Using VASP 6.6.1 with PBEsol+SOC, we calculated the volume per atom, density and Fermi velocity of 11 crystals of two elements. The table summarizes the values.

| crystal | volume per atom (Å³) | density (g/cm³) | mean Fermi velocity (×10⁵ m/s) |
|---|---|---|---|
| TiH2 (fluorite) | 7.0 | 3.954 | 1.912 |
| CuRu (WC type) | 12.6 | 10.847 | 3.580 |
| LaH2 (fluorite) | 14.6 | 5.358 | 5.113 |
| NbMo3 (Fm-3m) | 15.9 | 9.972 | 6.820 |
| TaPt (P4/mmm) | 15.9 | 19.679 | 6.143 |
| HfRu (CsCl type) | 16.4 | 14.140 | 6.706 |
| InPd (CsCl type) | 17.1 | 10.731 | 9.999 |
| CdSe (rock salt) | 22.4 | 7.088 | 3.984 |
| GaTe (rock salt) | 24.5 | 6.684 | 11.656 |
| InTe (rock salt) | 29.3 | 6.873 | 10.103 |
| TlBi2 (P6/mmm) | 31.0 | 11.097 | 9.301 |

Of the crystals in the table, TlBi2 has the largest volume per atom, at 31.0 Å³, and TiH2 has the smallest, at 7.0 Å³. In most cases, a higher Fermi velocity goes together with a larger volume per atom. Compare NbMo3 and CdSe: the Fermi velocity is higher for NbMo3 (6.820 ×10⁵ m/s as opposed to 3.984 ×10⁵ m/s), yet the volume per atom of NbMo3 is smaller, at 15.9 Å³ against 22.4 Å³. The Fermi velocity of InPd (9.999 ×10⁵ m/s) is close to that of InTe (10.103 ×10⁵ m/s), but the volume per atom is clearly different, at 17.1 Å³ against 29.3 Å³.